**Overview of the minimum direct gaps of crystals of space group Pmn2_1**

Using GPAW with r2SCAN, I obtained the minimum direct gaps of 12 crystals of space group Pmn2_1, listed in the table below. The crystal structures had been relaxed with PBEsol before these calculations. The mean atomic mass in the table is not a result of the calculations but follows directly from the chemical formula.

```json
[
  {"crystal": "FeAsCl", "mean atomic mass (u)": 55.41, "minimum direct gap (eV)": 0.90},
  {"crystal": "FeTeSe", "mean atomic mass (u)": 87.47, "minimum direct gap (eV)": 0.93},
  {"crystal": "CuBiPCl", "mean atomic mass (u)": 84.74, "minimum direct gap (eV)": 0.94},
  {"crystal": "AlGaSe3", "mean atomic mass (u)": 66.72, "minimum direct gap (eV)": 1.05},
  {"crystal": "CdPbSe2", "mean atomic mass (u)": 119.39, "minimum direct gap (eV)": 1.24},
  {"crystal": "InAlN2", "mean atomic mass (u)": 42.45, "minimum direct gap (eV)": 1.49},
  {"crystal": "Ga2AsP", "mean atomic mass (u)": 61.34, "minimum direct gap (eV)": 1.68},
  {"crystal": "LiCuBr2", "mean atomic mass (u)": 57.57, "minimum direct gap (eV)": 1.90},
  {"crystal": "AlGaS3", "mean atomic mass (u)": 38.58, "minimum direct gap (eV)": 1.99},
  {"crystal": "LiGaS2", "mean atomic mass (u)": 35.20, "minimum direct gap (eV)": 2.01},
  {"crystal": "LiCuCl2", "mean atomic mass (u)": 35.35, "minimum direct gap (eV)": 2.06},
  {"crystal": "AlGaO3", "mean atomic mass (u)": 28.94, "minimum direct gap (eV)": 3.21}
]
```

The minimum direct gap and the mean atomic mass mostly move in opposite directions in this table: a larger minimum direct gap usually goes with a lower mean atomic mass. This does not hold for CdPbSe2 and FeAsCl. Although the minimum direct gap of CdPbSe2 is larger (1.24 eV compared with 0.90 eV), its mean atomic mass of 119.39 u is higher than the 55.41 u of FeAsCl.